## Results for point defects in crystals that contain ruthenium: defect formation energy and density of states near the Fermi level

We calculated the defect formation energy and density of states near the Fermi level of 13 point defects in crystals that contain ruthenium with PBE, using CP2K 2026.2. The values are collected below.

| crystal | crystal structure | defect | defect formation energy (eV) | DOS within 0.4 eV of the Fermi level (states/eV per atom) |
|---|---|---|---|---|
| Al4CuRu | R-3m | Cu-on-Ru antisite, cell of 24 atoms | 0.5 | 0.4 |
| NbRu3 | Cu3Au type | Ru-on-Nb antisite, cell of 32 atoms | 1.2 | 1.1 |
| RuO2 | P4_2/mnm | O vacancy, cell of 23 atoms | 2.0 | 0.7 |
| AlGa5Ru6 | Pmmm | Al-on-Ga antisite (site 1 of 3), cell of 24 atoms | -0.8 | 0.8 |
| Al8CoCuRu2 | P4/mmm | N interstitial, cell of 25 atoms | -0.5 | 0.3 |
| TiIr2RuO8 | Cmm2 | Ti-on-Ir antisite (site 2 of 2), cell of 24 atoms | -6.3 | 0.5 |
| AlRu | CsCl type | Ru vacancy, cell of 31 atoms | 1.6 | 0.7 |
| GaRu3 | P6_3/mmc | Ga-on-Ru antisite, cell of 24 atoms | -0.4 | 1.3 |
| TiRu | CsCl type | Ti-on-Ru antisite, cell of 32 atoms | 3.3 | 0.5 |
| Al2RuB6 | R-3m | B-on-Al antisite, cell of 36 atoms | 0.5 | 0.2 |
| IrRuMo2O8 | Cmmm | O vacancy (next to 1 Ir and 2 Mo), cell of 23 atoms | 3.9 | 0.6 |
| PdRuSi4 | R-3m | Ru vacancy, cell of 23 atoms | 2.3 | 0.4 |
| RuMoP | P-62m | P vacancy (9-fold site), cell of 26 atoms | 3.5 | 0.8 |

The defect formation energy varies without a clear pattern when the crystals are ordered by density of states near the Fermi level. The highest density of states near the Fermi level in the table belongs to the Ga-on-Ru antisite in GaRu3 (1.3 states/eV per atom), the lowest to the B-on-Al antisite in Al2RuB6 (0.2 states/eV per atom).